### Results for single layers: ionisation energy and band gap

The ionisation energy and band gap of 11 single layers were computed in GPAW at the PBE0@PBE level and are listed here. Before these calculations, all structures had been relaxed with PBEsol.

| crystal | ionisation energy (eV) | band gap (eV) |
|---|---|---|
| PbTe | 5.03 | 2.240 |
| SnSeO4 | 8.96 | 5.489 |
| HfPtSe4 | 5.72 | 1.289 |
| AlN | 6.62 | 4.814 |
| WO2 | 7.01 | 2.847 |
| PbCl2 | 8.29 | 4.726 |
| GeSn2S3 | 5.22 | 2.665 |
| MoS2 | 6.44 | 2.975 |
| BiCl3 | 8.72 | 5.072 |
| MgCl2 | 9.60 | 8.245 |
| SnSe | 5.46 | 2.170 |

MgCl2 has the largest band gap, 8.245 eV, while HfPtSe4 has the smallest, 1.289 eV. The ionisation energy and the band gap mostly rise together across the table. Compare HfPtSe4 with PbTe: the ionisation energy is 5.72 eV against 5.03 eV, while the band gap is 1.289 eV against 2.240 eV, so HfPtSe4 has the smaller band gap despite the higher ionisation energy. A mean band gap of 6.014 eV holds for the 3 crystals that contain chlorine. The remaining ones average 3.061 eV.